None of the values below were measured. The minimum direct gaps of these 11 crystals of three elements were calculated with G0W0@PBEsol in VASP 6.6.1. Before these calculations, the crystal structures had been relaxed with PBEsol. The mean atomic mass is not a result of the calculations. It follows directly from the chemical formula.

| crystal | structure | mean atomic mass (u) | minimum direct gap (eV) |
|---|---|---|---|
| Al3BN4 | P-43m | 18.5 | 4.70 |
| CaSO4 | F-43m | 22.7 | 8.13 |
| CaMg2P2 | P-3m1 | 30.1 | 3.25 |
| ScGaO3 | P6_3/mmc | 32.5 | 3.56 |
| LiNbO2 | P6_3/mmc | 33.0 | 2.43 |
| SnSiO4 | Cmmm | 35.1 | 4.17 |
| LaAlO3 | P3m1 | 42.8 | 4.12 |
| FeRuS4 | P2/m | 47.5 | 1.06 |
| Ga2InN3 | P-3m1 | 49.4 | 2.08 |
| HfSiC2 | P6_3mc | 57.6 | 1.49 |
| CuSbS2 | P3m1 | 62.4 | 0.38 |

CaSO4 tops the list for minimum direct gap with 8.13 eV, while CuSbS2 comes last with 0.38 eV. Where the mean atomic mass is higher, the minimum direct gap is mostly smaller.

The tendency has exceptions, among them SnSiO4 and CaMg2P2. Although the mean atomic mass of SnSiO4 is higher, at 35.1 u against 30.1 u, its minimum direct gap is larger: 4.17 eV against 3.25 eV. Split the table in two. The 5 crystals that contain oxygen average 4.48 eV in minimum direct gap, the remainder 2.16 eV.